Minimum direct gaps for a set of crystals of four elements

For 9 crystals of four elements, the minimum direct gaps were calculated with LDA+U using GPAW and are given below. Relaxation of the crystal structures had been carried out with r2SCAN before these calculations. The mean atomic mass follows from the composition and is therefore not a calculated result.

| crystal | structure | minimum direct gap (eV) | mean atomic mass (u) |
|---|---|---|---|
| TaPb2BiO6 | Pmm2 | 1.584 | 90.0 |
| YTi2CuO6 | Pmn2_1 | 1.359 | 34.4 |
| LiYTi2O6 | Pmn2_1 | 2.885 | 28.8 |
| GaInCu2O4 | P2/m | 0.894 | 47.0 |
| Ba3Ta2ZnO9 | P-3m1 | 3.543 | 65.6 |
| YTi2AuO6 | Pmn2_1 | 1.280 | 47.8 |
| YTi2AgO6 | Pmn2_1 | 1.444 | 38.9 |
| Mg2ZnCdO4 | Pm | 1.068 | 36.3 |
| CdCu2WO4 | I4mm | 1.029 | 60.9 |

The largest minimum direct gap in the table is found for Ba3Ta2ZnO9 (3.543 eV), the smallest for GaInCu2O4 (0.894 eV). The mean atomic mass shows no clear dependence on the minimum direct gap among these crystals. Along the series YTi2CuO6 1.359 eV, YTi2AgO6 1.444 eV, YTi2AuO6 1.280 eV, where only one element changes down a group, the minimum direct gap rises at some steps and falls at others. The 3 crystals that contain copper have a mean minimum direct gap of 1.094 eV, against 1.967 eV for the remaining ones.